The following table gives 11 crystals of space group I4/mmm together with their density and elastic constant C12, as obtained from SevenNet-0 calculations run in SevenNet.

```
crystal     density (g/cm³)  C12 (GPa)
Na5Br4F               2.797         21
Sr4P2O                3.798         28
Mg6CdO7               4.214         87
Mg2HgSn2S5            4.932         48
Y4AlN5                5.455         94
ZrV2N3                6.471        283
Zr4TiC2N3             6.571        187
ScNi2Ge2              6.759        108
V3Cu2                 7.163        213
Nb2Mo3                9.336        212
Hf2TiC2O             10.620        197
```

The density ranges from 2.797 g/cm³ for Na5Br4F up to 10.620 g/cm³ for Hf2TiC2O. Crystals with a higher density tend to have a higher elastic constant C12 as well, although the trend is not strict. Not every pair follows this pattern. Compare Hf2TiC2O and ZrV2N3: Hf2TiC2O has the higher density, 10.620 g/cm³ to 6.471 g/cm³, and still its elastic constant C12, 197 GPa, is lower than the 283 GPa of ZrV2N3.